Crystals of space group Cm: calculated volume per atom, density and formation energy

For each of 12 crystals of space group Cm, the volume per atom, density and formation energy were calculated using LDA as implemented in CP2K, and the results are collected in the following table.

```
crystal	volume per atom (Å³)	density (g/cm³)	formation energy (eV/atom)
Ga4Se3S	22.92	4.96	-0.6127
Al2GaSb2P	25.10	4.39	-0.2803
Al5InSb4As2	27.04	4.54	-0.2401
Ti5GeSnC5	11.30	6.01	-0.2023
Ge3TeSeS	22.16	5.70	-0.1970
GeSnSb4Te8	30.57	6.59	-0.1216
Ni2AsPSe6	19.82	5.84	-0.1153
Ge2BiSbTe5	30.45	6.75	-0.0474
Si5Ge6Pb	21.78	4.98	0.0868
Al8SiGe2C3	15.35	3.29	0.1464
Si7Ge3Pb2	22.27	5.15	0.1714
SiSnC	16.07	5.47	0.5617
```

We find no consistent trend linking the volume per atom to the density among the entries listed. The relation used throughout is that density equals mean atomic mass divided by volume per atom. The factor 1.6605 converts from u per Å³ to g/cm³. The density ranges from 3.29 g/cm³ for Al8SiGe2C3 to 6.75 g/cm³ for Ge2BiSbTe5. The mean density is 4.07 g/cm³ for the 3 crystals that contain aluminium and 5.72 g/cm³ for those that do not.